### Crystals of 5 elements compared by shear modulus, longitudinal speed of sound and transverse speed of sound

For 16 crystals of 5 elements we calculated shear modulus, longitudinal speed of sound and transverse speed of sound with SevenNet-l3i5, using SevenNet, and collected the results in the table.

<table>
<tr><th>crystal</th><th>structure</th><th>shear modulus (GPa)</th><th>longitudinal speed of sound (km/s)</th><th>transverse speed of sound (km/s)</th></tr>
<tr><td>Ba2SrZr2Nb2O12</td><td>R-3m</td><td>90</td><td>7.2</td><td>4.09</td></tr>
<tr><td>GaInP2N4O2</td><td>P1</td><td>51</td><td>6.3</td><td>3.44</td></tr>
<tr><td>LuYSiGeO7</td><td>P1</td><td>54</td><td>6.2</td><td>3.19</td></tr>
<tr><td>V4Co2Ni2SiGe3</td><td>Fmm2</td><td>35</td><td>6.2</td><td>2.29</td></tr>
<tr><td>MnAl5Co2NiPt</td><td>Pm</td><td>54</td><td>5.8</td><td>2.70</td></tr>
<tr><td>ScAlGaInS6</td><td>R3</td><td>29</td><td>5.7</td><td>2.78</td></tr>
<tr><td>KNaTaNbO6</td><td>R3</td><td>29</td><td>5.7</td><td>2.31</td></tr>
<tr><td>VNi2Pd3SiGe2</td><td>Pm</td><td>40</td><td>5.1</td><td>2.13</td></tr>
<tr><td>TaNbIr4Mo2Si4</td><td>Pm</td><td>61</td><td>4.9</td><td>2.20</td></tr>
<tr><td>Sr2Li2SeSF2</td><td>P4mm</td><td>29</td><td>4.9</td><td>2.76</td></tr>
<tr><td>Cd4SiGe3As4P4</td><td>P1</td><td>22</td><td>4.3</td><td>2.14</td></tr>
<tr><td>AlGa2InSbAs3</td><td>Cm</td><td>25</td><td>4.2</td><td>2.23</td></tr>
<tr><td>ZrHfTi2Pb4O12</td><td>I4mm</td><td>36</td><td>4.1</td><td>2.10</td></tr>
<tr><td>Zn2Cd2Te2SeS</td><td>Amm2</td><td>17</td><td>3.6</td><td>1.79</td></tr>
<tr><td>ZnCd3Te2SeS</td><td>Pm</td><td>15</td><td>3.4</td><td>1.67</td></tr>
<tr><td>Ba3Sr3GaBiO2</td><td>P-4m2</td><td>14</td><td>3.0</td><td>1.62</td></tr>
</table>

In most pairs, the crystal with the higher shear modulus also has the higher longitudinal speed of sound. TaNbIr4Mo2Si4 and V4Co2Ni2SiGe3 go against this. The shear modulus is 61 GPa for TaNbIr4Mo2Si4 and 35 GPa for V4Co2Ni2SiGe3, while the longitudinal speed of sound is 4.9 km/s for TaNbIr4Mo2Si4 and 6.2 km/s for V4Co2Ni2SiGe3, so TaNbIr4Mo2Si4 has the lower longitudinal speed of sound despite its higher shear modulus. The highest shear modulus in the table belongs to Ba2SrZr2Nb2O12, at 90 GPa. At the other end is Ba3Sr3GaBiO2, with 14 GPa.